## Change in volume per atom and distance to the site's neighbours for a set of indium-doped crystals

This table covers 12 indium-doped crystals. For each, it gives the change in volume per atom and distance to the site's neighbours, calculated with PBE in GPAW.

```
crystal    crystal structure                      defect  change in volume (%)  mean distance to neighbours (Å)
PbTe               rock salt  In-doped, cell of 32 atoms                -0.644                             3.22
Au                       bcc  In-doped, cell of 32 atoms                 0.576                             2.88
Si3Ge                    R-3  In-doped, cell of 32 atoms                 1.201                             2.65
ZnGa2Te4                 I-4  In-doped, cell of 35 atoms                 1.211                             2.82
Hf2SiGeO8                I-4  In-doped, cell of 24 atoms                 1.804                             2.30
SiGe                      Cm  In-doped, cell of 30 atoms                 2.094                             2.57
ScCuSi                 P-62m  In-doped, cell of 27 atoms                 2.347                             2.73
SiGe2Sn                   Pm  In-doped, cell of 24 atoms                 2.476                             2.62
HfPtSi                  Pnma  In-doped, cell of 24 atoms                 2.619                             2.80
ZnS              zinc blende  In-doped, cell of 32 atoms                 2.913                             2.63
MgFeB4                P6/mmm  In-doped, cell of 24 atoms                 3.485                             2.57
YNbSi2O8                 I-4  In-doped, cell of 24 atoms                 8.060                             2.10
```

The change in volume per atom largely runs against the distance to the site's neighbours. Crystals with a larger distance to the site's neighbours mostly show a smaller change in volume per atom. An exception is In-doped HfPtSi. Its distance to the site's neighbours of 2.80 Å is larger than the 2.30 Å of In-doped Hf2SiGeO8. Its change in volume per atom of 2.619 % is larger than the 1.804 % of In-doped Hf2SiGeO8. In-doped ZnS and In-doped SiGe form another counterexample. The distance to the site's neighbours of In-doped ZnS is larger (2.63 Å against 2.57 Å), while its change in volume per atom is larger (2.913 % against 2.094 %). The largest change in volume per atom in the table belongs to In-doped YNbSi2O8 (8.060 %). The smallest change in volume per atom belongs to In-doped PbTe (-0.644 %).